Logged here are 6 crystals that contain niobium with their transverse speed of sound, density of states near the Fermi level and shear modulus, computed at the PBE level using SIESTA.

| crystal | structure | transverse speed of sound (km/s) | DOS within 0.2 eV of the Fermi level (states/eV per atom) | shear modulus (GPa) |
|---|---|---|---|---|
| NbW | CsCl type | 2.412 | 0.6 | 78.34 |
| NbV | CsCl type | 1.814 | 1.9 | 24.61 |
| NbO2 | P4_2/mnm | 4.042 | 0.5 | 94.10 |
| HfNbC2 | P4/mmm | 4.416 | 0.3 | 200.89 |
| NbZn2 | cubic Laves | 3.543 | 0.4 | 104.23 |
| NbCoRu2 | P4/mmm | 3.373 | 1.2 | 119.95 |

There is a general tendency in the table for a higher transverse speed of sound to go with a lower density of states near the Fermi level, although it does not hold for every pair. NbO2 goes against this: its transverse speed of sound is higher than that of NbZn2 (4.042 km/s against 3.543 km/s), yet its density of states near the Fermi level is higher (0.5 states/eV per atom against 0.4 states/eV per atom). The density of states near the Fermi level is highest for NbV (1.9 states/eV per atom) and lowest for HfNbC2 (0.3 states/eV per atom).